## Computed band gap and Debye temperature for crystals that contain silver

Using CP2K 2026.2, the band gap and Debye temperature were calculated at the PBE+D3 level for 10 crystals that contain silver, and the values are summarised in the following table. Calculations with PBE+D3 usually give band gaps smaller than the measured ones, and the values here should be read with this in mind.

```
crystal               band gap (eV)  elastic Debye temperature (K)
Ag2S (Pn-3m)                  1.522                             45
Cs2AgSbBr6 (Fm-3m)            0.888                            162
AgCl (rock salt)              0.816                            152
LiAgH2 (R-3m)                 0.772                            292
AgI (rock salt)               0.598                            146
AgBr (rock salt)              0.562                            141
LiAgS (half-Heusler)          0.551                            247
GaAgSe2 (I-42d)               0.280                            196
GaAgTe2 (I-42d)               0.252                            176
In2Ag4SnSb (Pmm2)             0.000                            133
```

For the crystals in the table, the Debye temperature and the band gap appear to be unrelated. Of the crystals considered, Ag2S has the largest band gap, at 1.522 eV, whereas In2Ag4SnSb, at 0.000 eV, has the smallest. The band gap does not follow a single direction in the series AgCl 0.816 eV, AgBr 0.562 eV, AgI 0.598 eV, although all other elements are kept the same.